The table below lists volume per atom, minimum direct gap and density for 8 crystals that contain tungsten. These are calculated values, obtained with PBE using SIESTA 5.4.2. The mean atomic mass column comes from the chemical formula alone, not from the calculations.

| crystal | structure | mean atomic mass (u) | volume per atom (Å³) | minimum direct gap (eV) | density (g/cm³) |
|---|---|---|---|---|---|
| InCuW2O8 | P2 | 56 | 12.1 | 0.634 | 7.70 |
| W3TeO12 | Amm2 | 54 | 14.3 | 1.046 | 6.30 |
| Na2WSe4 | spinel | 78 | 28.8 | 1.250 | 4.49 |
| WO3 | ReO3 type | 58 | 14.0 | 1.570 | 6.87 |
| WGeO5 | I4mm | 48 | 16.8 | 1.836 | 4.75 |
| MgCdW2O8 | P2 | 53 | 12.3 | 3.045 | 7.12 |
| CaZnW2O8 | P2 | 50 | 12.5 | 3.199 | 6.65 |
| La2WO6 | I-42m | 62 | 16.9 | 4.178 | 6.09 |

On the whole, the volume per atom goes down as the density goes up: where the density is higher, the volume per atom is usually smaller. WO3 and CaZnW2O8 are a case where the trend breaks. Although WO3 has the higher density, at 6.87 g/cm³ versus 6.65 g/cm³, its volume per atom is larger, at 14.0 Å³ versus 12.5 Å³. Why is WO3 denser than CaZnW2O8 when its atoms have more room? Because its atoms are heavier on average, 58 u against 50 u. Density is mean atomic mass divided by volume per atom, and here the larger mass outweighs the larger volume. The density is highest for InCuW2O8, with 7.70 g/cm³, and lowest for Na2WSe4, with 4.49 g/cm³. Calculations of this kind do not tell us whether all of these crystals can actually be made, and some of them exist only on paper.